# Table of minimum direct gaps for crystals of space group Cm

For 10 crystals of space group Cm, the table gives the minimum direct gaps as calculated with HSE06@PBE in GPAW. Before these calculations, we relax the crystal structures with PBEsol. We obtain the mean atomic mass from the formula alone, not from the calculations.

```
crystal,minimum direct gap (eV),mean atomic mass (u)
CsSrBr3,5.62,92.05
LuAlGa2O6,5.08,43.74
Al5Ga3N8,4.59,28.51
YAl4InN6,3.43,32.97
Al5In3P8,2.33,45.45
Zn3HgS4,2.30,65.62
Al7As2P3N2,1.68,32.83
Si3Ge5,1.21,55.93
Ga2AsN,1.20,57.09
AlIn4SbAs5P,0.93,84.47
```

The minimum direct gap is largest for CsSrBr3 and smallest for AlIn4SbAs5P: 5.62 eV against 0.93 eV. Here the minimum direct gap gives no clear guide to the mean atomic mass. The mean minimum direct gap comes to 1.27 eV for the 3 crystals that contain arsenic, against 3.51 eV for the rest.